Crystals of four elements and their maximum zone-centre phonon frequency without LO shift and density

This table covers 9 crystals of four elements. It gives their maximum zone-centre phonon frequency without LO shift and density, calculated with MACE-MPA-0. The program was MACE.

```
crystal             max. phonon at Γ, no LO shift (cm⁻¹)  density (g/cm³)
GaGe2Sb3Se8 (C222)                                   173            5.633
CoCuAgSn (F-43m)                                     178            9.433
Zn2InAgSe4 (Cm)                                      216            5.279
PdPtRu2Si4 (Pm)                                      375            8.872
SrLi4CS (P-6m2)                                      542            2.091
Sr4CuAgO8 (C2/m)                                     592            5.379
ScTiBi2O6 (I4/m)                                     631            7.869
Sr2RuSnO6 (I4/m)                                     681            6.159
Sc2AlBiO6 (R32)                                      690            5.526
```

- CoCuAgSn has the highest density in the table, 9.433 g/cm³. SrLi4CS has the lowest density, 2.091 g/cm³.
- Sorting by density gives no clear order in the maximum zone-centre phonon frequency without LO shift.
- For the 3 crystals that contain strontium, the density averages 4.543 g/cm³. The remaining crystals average 7.102 g/cm³.
- Compare GaGe2Sb3Se8 and Sc2AlBiO6. Density: 5.633 g/cm³ and 5.526 g/cm³. Maximum zone-centre phonon frequency without LO shift: 173 cm⁻¹ and 690 cm⁻¹. Similar density, different maximum zone-centre phonon frequency without LO shift.